**Crystals of space group P-42m: density, lattice parameter c and mean nearest-neighbour distance**

The values of density, lattice parameter c and mean nearest-neighbour distance in this table are calculated, not measured. They come from PET-OMAD-S+D3(BJ) runs in UPET for 16 crystals of space group P-42m. Unlike the other columns, the mean atomic mass follows directly from the formula. These results do not settle whether each crystal can be made. Some are purely theoretical.

| crystal | mean atomic mass (u) | density (g/cm³) | c (Å) | mean nearest-neighbour distance (Å) |
|---|---|---|---|---|
| ScAl2BN4 | 20.7 | 3.48 | 4.2137 | 1.760 |
| ScAl2GaN4 | 28.1 | 4.10 | 4.5290 | 1.925 |
| AlGaB2P4 | 30.3 | 3.31 | 5.1471 | 2.086 |
| GaInB2N4 | 32.8 | 6.03 | 4.4174 | 1.735 |
| YAl2GaN4 | 33.6 | 4.58 | 4.6457 | 1.958 |
| ScAl2InN4 | 33.7 | 4.56 | 4.6999 | 1.956 |
| Al2GaInN4 | 36.8 | 5.25 | 4.5253 | 1.934 |
| AlGa2BP4 | 37.6 | 3.61 | 5.1254 | 2.133 |
| Sc2GaInN4 | 41.3 | 5.09 | 4.7215 | 2.017 |
| ZnGa2S4 | 47.6 | 4.05 | 5.2425 | 2.279 |
| Al4SbAs2P | 51.3 | 3.70 | 5.6895 | 2.427 |
| Y2GaInN4 | 52.3 | 5.72 | 4.8358 | 2.071 |
| Ga4SbAs2P | 72.7 | 5.33 | 5.6513 | 2.412 |
| AlGaIn2As4 | 78.3 | 5.27 | 5.8474 | 2.487 |
| In2CdSe4 | 94.0 | 5.80 | 5.7747 | 2.593 |
| In4SbAs2P | 95.2 | 5.63 | 6.0699 | 2.595 |

Where the lattice parameter c is larger, the mean nearest-neighbour distance is mostly larger too. ScAl2GaN4 has a larger lattice parameter c than Al2GaInN4, at 4.5290 Å against 4.5253 Å. Yet its mean nearest-neighbour distance is smaller, at 1.925 Å against 1.934 Å.